Crystals that contain antimony: volume per atom, density and formation energy

For 10 crystals that contain antimony, we calculated the volume per atom, density and formation energy. The calculations used PET-MAD-S 1.6 and were carried out in UPET.

| crystal | volume per atom (Å³) | density (g/cm³) | formation energy (eV/atom) |
|---|---|---|---|
| RbK2SbCl6 (Fm-3m) | 36.692 | 2.25 | -1.665 |
| Li9Bi2Sb (Immm) | 18.277 | 4.56 | -0.668 |
| Mg2SbN3 (Cmc2_1) | 13.608 | 4.32 | -0.545 |
| Sc2Ga3Sb5 (Imm2) | 31.756 | 4.75 | -0.313 |
| Mg4GaSb (R-3m) | 24.008 | 3.33 | -0.308 |
| Ga3Sb2As (Cc) | 26.728 | 5.46 | -0.293 |
| InAlSb2 (P3m1) | 32.161 | 4.97 | -0.226 |
| AlGa2InSb4 (Pm) | 30.555 | 5.22 | -0.219 |
| GaInSbP (R3m) | 27.359 | 5.12 | -0.176 |
| Sb2Te2S (P2_1/m) | 32.047 | 5.50 | -0.154 |

The density spans a range from 2.25 g/cm³ for RbK2SbCl6 to 5.50 g/cm³ for Sb2Te2S. Crystals with a higher density tend to have a higher formation energy as well. Li9Bi2Sb and Mg4GaSb go against this tendency. Li9Bi2Sb has the higher density, 4.56 g/cm³ against 3.33 g/cm³. Yet its formation energy is lower, -0.668 eV/atom against -0.308 eV/atom.

Whether all of these crystals can be made is a question these calculations leave open. Some exist only on paper.